Table of crystals that contain magnesium with minimum direct gaps

The following table holds minimum direct gaps of 12 crystals that contain magnesium, as computed with PBE+D3 in Quantum ESPRESSO. We take structures that were relaxed beforehand with PBE, not with the method of these calculations. We take the mean atomic mass from the formula, not from the calculations.

| crystal | structure | mean atomic mass (u) | minimum direct gap (eV) |
|---|---|---|---|
| MgSiN2 | Pna2_1 | 20.1 | 4.4 |
| Mg3ZnO4 | P3m1 | 25.3 | 2.2 |
| Mg3ZnO4 | P4/mmm | 25.3 | 3.3 |
| Mg3ZnO4 | R-3m | 25.3 | 3.2 |
| Mg3ZnO4 | Pm-3m | 25.3 | 3.2 |
| MgZnO2 | R-3m | 30.4 | 2.8 |
| Mg4SiGe | R-3m | 33.0 | 0.9 |
| Mg2GeSnO6 | R3 | 33.6 | 3.1 |
| MgZn2O3 | Imm2 | 33.8 | 1.5 |
| MgZn2N2 | P-3m1 | 36.6 | 0.2 |
| Mg2SeS | P3m1 | 39.9 | 2.8 |
| MgCd2SnO4 | P4mm | 54.0 | 1.0 |

We see a general tendency for a higher mean atomic mass to go with a smaller minimum direct gap. Mg2SeS and Mg4SiGe do not fit the tendency. With the higher mean atomic mass (39.9 u against 33.0 u), Mg2SeS still has the larger minimum direct gap (2.8 eV against 0.9 eV).